## Calculated densities of states near the Fermi level of crystals that contain phosphorus

This table contains densities of states near the Fermi level of 9 crystals that contain phosphorus. The values come from rev-vdW-DF2 calculations run in Quantum ESPRESSO. The column for mean atomic mass is computed from the formula alone.

| crystal | structure | DOS within 0.2 eV of the Fermi level (states/eV per atom) | mean atomic mass (u) |
|---|---|---|---|
| InB2PN2 | P3m1 | 0.13 | 33 |
| AlPSe3 | R-3 | 0.56 | 59 |
| Ga4P | P-43m | 0.36 | 62 |
| P2Te | P4/nmm | 0.37 | 63 |
| AlSbAsP | R3m | 0.39 | 64 |
| FePSe3 | R-3 | 0.63 | 65 |
| WMoP2Br2 | P-6m2 | 0.99 | 84 |
| TaBiP2Cl2 | P-6m2 | 0.59 | 87 |
| PbP | P-3m1 | 0.57 | 119 |

Density of states near the Fermi level and mean atomic mass tend to move together here. Crystals with a higher density of states near the Fermi level mostly show a higher mean atomic mass. AlPSe3 and P2Te do not follow this tendency. AlPSe3 has the higher density of states near the Fermi level (0.56 states/eV per atom against 0.37 states/eV per atom), but its mean atomic mass is lower (59 u against 63 u).

A second exception is FePSe3 against PbP: the density of states near the Fermi level of FePSe3 is higher (0.63 states/eV per atom against 0.57 states/eV per atom), yet its mean atomic mass is lower (65 u against 119 u). The highest density of states near the Fermi level in the table belongs to WMoP2Br2 (0.99 states/eV per atom), the lowest to InB2PN2 (0.13 states/eV per atom).